**Results for crystals that contain ruthenium: mean nearest-neighbour distance, shear modulus and Debye temperature**

For 15 crystals that contain ruthenium I calculated the mean nearest-neighbour distance, shear modulus and Debye temperature with r2SCAN, using the unnamed plane-wave code, and the following table sets out the results. Unlike the other values, the mean atomic mass follows from the chemical formula and not from the calculations.

```
crystal,structure,mean atomic mass (u),mean nearest-neighbour distance (Å),shear modulus (GPa),elastic Debye temperature (K)
CoRu5Sn6,C2/m,106.4,2.663,59.6,317.40
TaRuGe,P4/nmm,118.2,2.609,70.8,318.13
Zr2RuB,P6_3/mmc,73.6,2.491,43.4,318.87
CuAgIrRu,P3m1,116.2,2.639,82.4,339.35
Ta2RuW,P4/mmm,161.7,2.762,110.1,339.73
Al4NiPt2Ru,Pmmm,82.2,2.561,70.9,371.35
TaNbRuW,F-43m,139.7,2.756,119.1,378.66
ZrRu,CsCl type,96.1,2.823,88.3,397.86
Ru2SiGe,P2_1,75.7,2.410,100.6,457.67
Sr3Zr2RuO9,P-3m1,46.0,2.179,78.3,519.67
RuSi,P2_13,64.6,2.378,113.6,523.19
Al4Co2AgRu,I4/mmm,54.3,2.480,101.7,537.78
Al4CoRu3,Im-3m,58.8,2.556,118.4,558.28
Al6CoRh2Ru3,Cmmm,60.8,2.544,124.6,562.96
Al4Co3Ru,Im-3m,48.2,2.487,141.9,661.74
```

If I compare two crystals from the table, the one with the higher shear modulus more often than not has the higher Debye temperature. I would point to Ta2RuW and Sr3Zr2RuO9 as a case that goes against this. Although Ta2RuW has the higher shear modulus (110.1 GPa, compared with 78.3 GPa), its Debye temperature (339.73 K) is lower than that of Sr3Zr2RuO9 (519.67 K).

I find the highest shear modulus for Al4Co3Ru, at 141.9 GPa, and the lowest for Zr2RuB, at 43.4 GPa. Of the crystals in the table, 3 contain zirconium. Their mean shear modulus is 70.0 GPa, against 101.1 GPa for the remaining ones.